This table holds calculated lattice parameter c and volume per atom for 7 crystals of space group C2/c that contain boron. The calculations used MACE-MPA-0 and were run in MACE 0.3.16.

\begin{tabular}{lrr}
\hline
crystal & c (Å) & volume per atom (Å³) \\
\hline
Co4B3 & 7.553 & 8.28 \\
Ni4B3 & 7.759 & 8.43 \\
Fe4B3 & 7.537 & 8.51 \\
Li4B2O5 & 6.353 & 9.33 \\
LiMgBO3 & 5.444 & 9.48 \\
NaMgBO3 & 5.591 & 10.38 \\
Na4B2O5 & 6.403 & 11.93 \\
\hline
\end{tabular}

In this set, Ni4B3 has the largest lattice parameter c and LiMgBO3 the smallest lattice parameter c, with values of 7.759 Å and 5.444 Å. Where the lattice parameter c is larger, the volume per atom is mostly smaller. Against this trend, Na4B2O5 has a volume per atom of 11.93 Å³, which is larger than the 9.48 Å³ of LiMgBO3, although its lattice parameter c of 6.403 Å is larger than the 5.444 Å of LiMgBO3. Crystals that contain oxygen (4 of them) average 5.948 Å in lattice parameter c, while the others average 7.616 Å. A pair with almost equal lattice parameter c is Li4B2O5 and Na4B2O5, at 6.353 Å and 6.403 Å. Their volume per atom differs clearly, at 9.33 Å³ and 11.93 Å³.